## Density, volume per atom and formation energy of crystals that contain arsenic

The table lists the density, volume per atom and formation energy of 9 crystals that contain arsenic, calculated with PBE+D3(BJ) in the unnamed plane-wave code. Unlike the other columns, the mean atomic mass is fixed by the formula.

| crystal | structure | density (g/cm³) | mean atomic mass (u) | volume per atom (Å³) | formation energy (eV/atom) |
|---|---|---|---|---|---|
| As2O3 | P2_1/c | 4.17 | 39.6 | 15.753 | -1.19 |
| AsPS3 | P2_1/c | 3.09 | 40.4 | 21.691 | -0.23 |
| Al2AsBr | Cm | 3.20 | 52.2 | 27.107 | -0.32 |
| VAsCl | Amm2 | 5.08 | 53.8 | 17.594 | -0.49 |
| Si3As4 | P-43m | 4.32 | 54.8 | 21.095 | -0.01 |
| As4Se2S2Br3Cl | Pm | 4.58 | 66.4 | 24.062 | -0.42 |
| Zn2AsBr | R3m | 4.74 | 71.4 | 25.001 | -0.35 |
| Cd2AsBr | R3m | 5.12 | 94.9 | 30.805 | -0.32 |
| BiAsTe2 | P3m1 | 7.56 | 134.8 | 29.591 | -0.08 |

The volume per atom mostly rises with the mean atomic mass: a higher mean atomic mass tends to come with a larger volume per atom. The trend fails for VAsCl against AsPS3. With the higher mean atomic mass (53.8 u against 40.4 u), VAsCl has the smaller volume per atom (17.594 Å³ against 21.691 Å³). The largest volume per atom belongs to Cd2AsBr (30.805 Å³), the smallest to As2O3 (15.753 Å³). For the 4 crystals that contain bromine, the volume per atom averages 26.744 Å³. For the others it averages 21.145 Å³.